## Exercise: outward shift of the neighbours and maximum shift of a host atom for a set of point defects in crystals that contain vanadium

For this exercise, the outward shift of the neighbours and maximum shift of a host atom of 15 point defects in crystals that contain vanadium were calculated with PBEsol, using VASP, and collected in the table below.

| crystal | crystal structure | defect | mean outward shift of neighbours (Å) | max. shift of a host atom (Å) |
|---|---|---|---|---|
| BiVO4 | I4_1/a | Bi-on-V antisite, cell of 24 atoms | 0.269 | 0.3 |
| Ta2VC3 | I4/mmm | C vacancy (next to 2 Ta and 4 V), cell of 29 atoms | 0.172 | 0.2 |
| VAlSe4 | I-4 | Al-on-V antisite, +1.2% biaxial strain in the (001) plane, cell of 30 atoms | 0.120 | 0.2 |
| HfVO4 | Cmmm | Hf-on-V antisite, cell of 24 atoms | 0.104 | 0.1 |
| YVO4 | I4_1/amd | Y vacancy, cell of 35 atoms | 0.091 | 0.2 |
| VMnC2 | P-6m2 | V vacancy, cell of 35 atoms | 0.053 | 0.1 |
| ZrVF6 | Fm-3m | Zr-on-V antisite, cell of 32 atoms | 0.026 | 0.1 |
| VAl | WC type | Al-on-V antisite, cell of 36 atoms | 0.015 | 0.1 |
| TaV4Mo | F-43m | Ta vacancy, cell of 23 atoms | -0.006 | 0.1 |
| TiVO4 | P-42_1m | V-on-Ti antisite, cell of 24 atoms | -0.032 | 0.1 |
| VCu3S4 | I-42m | Cu vacancy (site 1 of 2), cell of 31 atoms | -0.042 | 0.1 |
| TaNbVC3 | P3m1 | V-on-Nb antisite, cell of 24 atoms | -0.048 | 0.1 |
| TaVBe2B2 | P-6m2 | B vacancy, cell of 23 atoms | -0.085 | 0.1 |
| TaVO5 | P4/nmm | V-on-Ta antisite, cell of 28 atoms | -0.088 | 0.2 |
| K2V2MnO7 | P-42_1m | V vacancy, cell of 23 atoms | -0.409 | 2.2 |

Comparing the columns for outward shift of the neighbours and maximum shift of a host atom revealed no clear tendency in either direction.